Using TPSS in Quantum ESPRESSO 7.5, densities of states near the Fermi level were calculated for 12 crystals of three elements, and the table gives the results. The crystal structures were relaxed beforehand with another method, PBEsol. Mean atomic masses are taken from the formula and are not results of the calculations.

```
crystal   structure  mean atomic mass (u)  DOS within 0.2 eV of the Fermi level (states/eV per atom)
MoSiC2         P3m1                    37                                                      0.416
Mo2S3O3        C2/m                    42                                                      0.335
ZrTi3Si4       Pmmm                    43                                                      0.555
ReMoO6         P4mm                    47                                                      0.166
HfTi3Si4       Pmmm                    54                                                      0.543
Ti3WSi4        Pmmm                    55                                                      0.532
ZrAgSi2      P4/nmm                    64                                                      0.400
VWN2           Pmm2                    66                                                      0.465
NiCu4Ag          Pm                    70                                                      0.376
TiIrSi2      P2_1/m                    74                                                      0.526
AlCoAg2        P3m1                    75                                                      0.539
Cu4AgPt          Pm                    93                                                      0.291
```

ZrTi3Si4 shows the highest density of states near the Fermi level here (0.555 states/eV per atom), ReMoO6 the lowest (0.166 states/eV per atom). Across the table, the mean atomic mass and the density of states near the Fermi level vary without a clear connection.